Data on mean nearest-neighbour distance, band gap and density of states near the Fermi level for single layers

Listed below are 8 single layers with their mean nearest-neighbour distance, band gap and density of states near the Fermi level, as obtained from PBE calculations in GPAW 26.7.0.

| crystal | mean nearest-neighbour distance (Å) | band gap (eV) | DOS within 0.2 eV of the Fermi level (states/eV per atom) |
|---|---|---|---|
| LaLuTe6 | 3.14 | 0.0 | 0.22 |
| PdBr2 | 2.66 | 0.0 | 2.39 |
| HfTiPTe2 | 2.66 | 0.0 | 0.44 |
| ZrHfVSe6 | 2.61 | 0.0 | 0.54 |
| HfWSeS3 | 2.48 | 0.0 | 0.55 |
| TaMo2SeS5 | 2.44 | 0.0 | 0.34 |
| Ga2Cu2Te2SeS | 2.44 | 0.0 | 0.23 |
| MgCuCl4 | 2.42 | 0.0 | 0.61 |

MgCuCl4 has the smallest mean nearest-neighbour distance in the table, at 2.42 Å. The largest mean nearest-neighbour distance, 3.14 Å, is found for LaLuTe6. Between mean nearest-neighbour distance and density of states near the Fermi level there is no evident correlation here.